**Crystals of space group I-4m2 that contain oxygen and their mean nearest-neighbour distance, formation energy and minimum direct gap**

I ran 10 crystals of space group I-4m2 that contain oxygen through VASP 6.6.1 at the r2SCAN level. The table gives their mean nearest-neighbour distance, formation energy and minimum direct gap. The mean atomic mass column comes straight from the formula, not from the calculations.

```
crystal     mean nearest-neighbour distance (Å)  formation energy (eV/atom)  minimum direct gap (eV)  mean atomic mass (u)
Zn4CdO5                                    2.00                       -1.54                    0.705                    45
GeSnO4                                     1.92                       -1.74                    2.633                    43
LiLaSb2O7                                  2.03                       -2.14                    0.762                    46
NbVBi2O8                                   1.88                       -2.19                    3.027                    57
Mg4CdO5                                    2.00                       -2.54                    2.350                    29
LiLaV2O7                                   1.91                       -2.87                    0.835                    33
LuNbSiGeO8                                 1.76                       -2.88                    3.479                    41
YNbSiGeO8                                  1.76                       -2.89                    3.456                    34
HfTiO4                                     1.98                       -3.60                    2.949                    48
ZrHfO4                                     2.06                       -3.83                    4.846                    56
```

Crystals with a higher formation energy mostly have a smaller minimum direct gap. It's a tendency, not a rule. It doesn't hold for every pair. GeSnO4 has a formation energy of -1.74 eV/atom and LiLaV2O7 one of -2.87 eV/atom. Still, the minimum direct gap of GeSnO4 (2.633 eV) is larger than that of LiLaV2O7 (0.835 eV). The largest minimum direct gap in the table belongs to ZrHfO4 (4.846 eV). The smallest belongs to Zn4CdO5 (0.705 eV).